In the table, 16 crystals of space group I4mm are listed together with their linear thermal expansion coefficient at 300 K and density, obtained from PBEsol calculations performed in VASP.

```
crystal	linear thermal expansion at 300 K (×10⁻⁶/K)	density (g/cm³)
Ti2NbCN2	6.1	6.369
LaIrSi3	7.9	7.757
K4Li4Se3S	27.8	2.711
K4Li4TeS3	29.4	2.435
Hf2NbCN2	7.2	11.971
HfTaNbC3	5.9	11.912
Sr4H4Br3Cl	21.5	4.267
K4Mg4Sb3P	22.1	3.019
MoSiGe	7.8	7.742
VSiGe	9.7	6.270
Hf2NbC2N	5.9	11.719
Sr4H4BrCl3	20.6	3.859
SnPb2Se2S	20.0	7.466
K3NaMg4Sb4	22.4	3.301
ZrIrSi3	13.5	7.702
K4Li4Te3S	31.5	3.038
```

- The densities roughly run against the linear thermal expansion coefficients at 300 K, with the lower densities found mostly among the crystals of larger linear thermal expansion coefficient at 300 K.
- This does not hold for LaIrSi3 compared with Ti2NbCN2. With a larger linear thermal expansion coefficient at 300 K, 7.9 ×10⁻⁶/K versus 6.1 ×10⁻⁶/K, LaIrSi3 nonetheless has a higher density, 7.757 g/cm³ versus 6.369 g/cm³.
- The 3 crystals that contain lithium have a mean linear thermal expansion coefficient at 300 K of 29.6 ×10⁻⁶/K, against 13.1 ×10⁻⁶/K for the rest.